Calculated volume per atom and shear modulus of crystals of three elements

Below are 13 crystals of three elements with their volume per atom and shear modulus. The values come from SevenNet-0 calculations in SevenNet.

| crystal | structure | volume per atom (Å³) | shear modulus (GPa) |
|---|---|---|---|
| AlCu2Ru | F-43m | 12.84 | 33 |
| Cd3Cu4O7 | Imm2 | 12.25 | 24 |
| Al3AsP2 | P3m1 | 21.64 | 35 |
| MnFeCo6 | P4/mmm | 10.93 | 56 |
| Al2CoRh | P4/mmm | 12.67 | 52 |
| ZrTaSi4 | Amm2 | 15.99 | 56 |
| Nb6AlIn | Pm-3 | 18.42 | 49 |
| Al8Cu3Rh | C2 | 15.05 | 6 |
| Hg2SeS | P3m1 | 28.95 | 10 |
| TiTaO4 | I-4m2 | 12.62 | 35 |
| Zn3CdO4 | P-43m | 13.48 | 32 |
| NiCu5O8 | R-3m | 10.26 | 21 |
| MnFeNi | Cm | 10.65 | 108 |

In this table the volume per atom and the shear modulus show no clear relation. The largest volume per atom belongs to Hg2SeS (28.95 Å³) and the smallest to NiCu5O8 (10.26 Å³).